The table listed the formation energy, bulk modulus, Young's modulus and Poisson's ratio of 10 crystals that contain cobalt, calculated with PET-OMat-S in UPET.

```
crystal	structure	formation energy (eV/atom)	bulk modulus (GPa)	Young's modulus (GPa)	Poisson's ratio
CoNiB2	Amm2	-0.2921	274.9	316	0.31
Fe3CoNi5Pt3	Pmmm	-0.1355	171.5	270	0.24
MnFe2Co	P4/mmm	0.0367	195.8	223	0.31
FeCo2Ni	I-4m2	-0.0184	178.5	208	0.31
CoPdSi2	Pmc2_1	-0.5289	166.2	205	0.29
Fe3Co2Pt3	P-4m2	-0.1150	137.6	183	0.28
Ti4Co3IrSb4	P-43m	-0.6790	132.9	178	0.28
AlCoCu2	R3m	-0.0199	135.2	135	0.33
CoNi2Si3Ge3	I-4m2	-0.2504	135.3	98	0.38
CoAgAu2	C2/m	0.2072	119.4	71	0.40
```

The table showed a tendency for crystals of higher bulk modulus to have a higher Young's modulus. An exception was CoNi2Si3Ge3: its bulk modulus of 135.3 GPa was higher than the 132.9 GPa of Ti4Co3IrSb4, yet its Young's modulus, 98 GPa, was lower than that of Ti4Co3IrSb4, 178 GPa.